Calculated mean nearest-neighbour distance and density of crystals of space group I4mm

For 6 crystals of space group I4mm, the mean nearest-neighbour distance and density were calculated with RPBE, using the unnamed code, and are collected in the table below. Note on the mass column: these values follow from the formulas and are not calculated results.

```
crystal   mean nearest-neighbour distance (Å)  mean atomic mass (u)  density (g/cm³)
ZrTiNbN3                                2.156                  45.7              6.8
CuRh2Mo2                                2.705                  92.3             10.5
CuPt2Mo2                                2.733                 129.1             14.3
Al2CuMo2                                2.691                  61.9              6.9
ZrHfTiN3                                2.204                  59.9              8.7
CuAg2Mo2                                2.711                  94.2              9.8
```

Of the crystals in the table, CuPt2Mo2 has the largest mean nearest-neighbour distance (2.733 Å) and ZrTiNbN3 has the smallest mean nearest-neighbour distance (2.156 Å). If the table is sorted by mean nearest-neighbour distance, the mean atomic mass column ends up sorted as well, in the same direction and without exception.